### Calculated minimum direct gap, minimum optical phonon frequency and density of crystals that contain lanthanum

Here we summarize r2SCAN calculations in VASP of the minimum direct gap, minimum optical phonon frequency and density for 7 crystals that contain lanthanum. Unlike the other columns, the mean atomic mass is taken from the formula rather than calculated.

| crystal | structure | minimum direct gap (eV) | min. optical phonon at Γ (cm⁻¹) | density (g/cm³) | mean atomic mass (u) |
|---|---|---|---|---|---|
| La2TeS2 | P-3m1 | 2.52 | 76.92 | 5.115 | 93.91 |
| CaLaAlO4 | I4mm | 3.90 | 140.47 | 5.304 | 38.57 |
| LaTeCl | P4/nmm | 0.98 | 62.74 | 5.810 | 100.65 |
| SrLaAlO4 | I4mm | 3.74 | 122.64 | 5.945 | 45.36 |
| BaLaAlO4 | I4mm | 3.26 | 106.23 | 6.424 | 52.46 |
| LaAlO3 | cubic perovskite | 4.14 | 157.01 | 6.562 | 42.78 |
| La2O3 | P-3m1 | 4.36 | 103.04 | 6.606 | 65.16 |

The minimum optical phonon frequency spans from 62.74 cm⁻¹ for LaTeCl to 157.01 cm⁻¹ for LaAlO3. In general, crystals with a higher minimum optical phonon frequency have a lower mean atomic mass, although the relation is only approximate. Compare LaAlO3 and CaLaAlO4. The minimum optical phonon frequency is higher for LaAlO3 (157.01 cm⁻¹ against 140.47 cm⁻¹), but the mean atomic mass of LaAlO3 is higher (42.78 u against 38.57 u), contrary to the trend. Crystals that contain aluminium, 4 in this table, average 131.59 cm⁻¹ in minimum optical phonon frequency, while the others average 80.90 cm⁻¹. Along CaLaAlO4 140.47 cm⁻¹, SrLaAlO4 122.64 cm⁻¹, BaLaAlO4 106.23 cm⁻¹, where one element moves down its group and the rest stays the same, the minimum optical phonon frequency goes down at every step.